Bulk modulus, volume per atom and transverse speed of sound across crystals of two elements

We worked through 14 crystals of two elements in MACE, computing the bulk modulus, volume per atom and transverse speed of sound of each with MACE-MPA-0, and the results went into the table below.

| crystal | structure | bulk modulus (GPa) | volume per atom (Å³) | transverse speed of sound (km/s) |
|---|---|---|---|---|
| Ga6O | R-3m | 41.1 | 21.23 | 2.086 |
| AgBi2 | Cmcm | 45.6 | 29.49 | 0.975 |
| PbS | rock salt | 50.0 | 27.26 | 1.861 |
| Si11Ge | P3m1 | 84.8 | 20.64 | 4.523 |
| Mo3Sb2 | R-3m | 94.1 | 19.21 | 1.832 |
| PtS | P4_2/mmc | 120.5 | 19.09 | 1.655 |
| VZn3 | Cu3Au type | 128.4 | 14.05 | 2.999 |
| CrNi3 | Pmmn | 200.6 | 11.12 | 3.440 |
| TiNi3 | Cu3Au type | 201.4 | 11.76 | 3.498 |
| CoRh | P4/nmm | 233.3 | 12.80 | 3.321 |
| CoPt | P4/mmm | 237.3 | 13.53 | 2.679 |
| NiRh2 | I4/mmm | 241.8 | 13.27 | 3.181 |
| NbMo | I4_1/amd | 248.5 | 16.77 | 2.827 |
| NbIr | P4/mmm | 249.2 | 16.22 | 2.669 |

Looking down the bulk modulus column, NbIr came out on top with 249.2 GPa, while Ga6O was at the other end with 41.1 GPa. As a tendency rather than a strict rule, the crystals with the higher bulk moduli had the smaller volumes per atom. Take NbIr and CrNi3. NbIr had a higher bulk modulus (249.2 GPa vs. 200.6 GPa) but a larger volume per atom (16.22 Å³ vs. 11.12 Å³), which went against the trend. NbMo and TiNi3 broke the pattern too: NbMo had the higher bulk modulus, 248.5 GPa against 201.4 GPa, yet its volume per atom was larger, 16.77 Å³ against 11.76 Å³. When we split the table, the 3 crystals that contain nickel averaged a bulk modulus of 214.6 GPa and the rest one of 139.3 GPa.